## Distance to the site's neighbours, maximum gap near the Fermi level and change in volume per atom of point defects in crystals that contain sulfur

The table below gathers 9 point defects in crystals that contain sulfur and gives their distance to the site's neighbours, maximum gap near the Fermi level and change in volume per atom, all calculated with r2SCAN in VASP 6.6.1.

| crystal | crystal structure | defect | mean distance to neighbours (Å) | max. gap near the Fermi level (eV) | change in volume (%) |
|---|---|---|---|---|---|
| Sr2ZnCu2S2O2 | I4/mmm | 25% Cl | 2.91 | 0.5 | 4.81 |
| CdS | zinc blende | Sr-doped, cell of 32 atoms | 2.83 | 1.6 | 2.34 |
| Cd3Se2S | R3 | As-doped, cell of 24 atoms | 2.60 | 1.0 | 0.86 |
| Sn4Se3S5 | R3m | Nb-doped, cell of 24 atoms | 2.57 | 0.5 | -0.51 |
| GeCS4 | I-4 | Al-doped, cell of 30 atoms | 2.27 | 2.2 | -0.57 |
| Mg2AlAgS4 | I-42m | Zn-doped, cell of 40 atoms | 2.36 | 2.9 | -0.74 |
| SnS2 | Fd-3m | Ti-doped, cell of 24 atoms | 2.47 | 0.9 | -1.70 |
| TlBiS2 | R-3m | 25% P, +1.5% biaxial strain in the (0001) plane | 2.91 | 0.3 | -4.39 |
| Ca3GeS | Pnma | 25% N | 2.47 | 1.0 | -4.78 |

There is a general trend linking the two properties. Crystals whose maximum gap near the Fermi level is larger mostly have a distance to the site's neighbours that is smaller. The comparison between Sr-doped CdS and Ti-doped SnS2 breaks the pattern. The maximum gap near the Fermi level is 1.6 eV for Sr-doped CdS and 0.9 eV for Ti-doped SnS2, but the distance to the site's neighbours of Sr-doped CdS, 2.83 Å, is larger than the 2.47 Å found for Ti-doped SnS2. TlBiS2 with 25% P has the smallest maximum gap near the Fermi level in the table (0.3 eV), and Zn-doped Mg2AlAgS4 the largest (2.9 eV).